Calculations with PBE, run in GPAW, supplied the mean nearest-neighbour distance and density of the 13 crystals that contain tellurium collected in the table below. The mean atomic mass shown alongside follows from the formula alone and is not a calculated result.

```
crystal      structure  mean nearest-neighbour distance (Å)  density (g/cm³)  mean atomic mass (u)
Pb4Te3Se        P4/mmm                                3.195             7.88                 161.3
ZnHgPb6Te8        P2/m                                2.948             7.61                 158.1
BaPb3Te4         Pm-3m                                3.354             6.98                 158.7
CdTe         NiAs type                                3.066             6.91                 120.0
NaLiHg2Te2       P-3m1                                3.144             6.73                 114.4
ZnHgTeSe          Pmm2                                2.617             6.57                 118.1
BeTe         NiAs type                                2.682             5.89                  68.3
Ba3PbTe4         Pm-3m                                3.485             5.54                 141.2
ZnGa2Te4          Ama2                                2.652             5.38                 102.2
Zn2TeSe         Pmn2_1                                2.527             5.32                  84.3
ZnCd2Te2S         P3m1                                2.654             5.25                  96.2
Sc2GeTe2Se2       Imm2                                2.716             5.15                  82.2
Zn6TeSe2S3        P3m1                                2.414             4.71                  64.5
```

The largest mean nearest-neighbour distance in the table belongs to Ba3PbTe4, at 3.485 Å, while Zn6TeSe2S3 sits at the other end with 2.414 Å. There is a general trend linking the two properties. Crystals whose mean atomic mass is higher mostly have a mean nearest-neighbour distance that is larger too. ZnHgTeSe and Sc2GeTe2Se2 go against the tendency: ZnHgTeSe has the higher mean atomic mass of the two (118.1 u against 82.2 u), while its mean nearest-neighbour distance is smaller (2.617 Å against 2.716 Å). Likewise, the mean atomic mass of Pb4Te3Se is higher than that of Ba3PbTe4, 161.3 u against 141.2 u, and still its mean nearest-neighbour distance is smaller, with 3.195 Å for Pb4Te3Se compared with 3.485 Å for Ba3PbTe4.

It is typical for PBE to give slightly larger volumes than measured, and the densities are correspondingly a little too low. These calculations say nothing about whether each crystal can be made in practice, and a few of them have so far existed only on paper.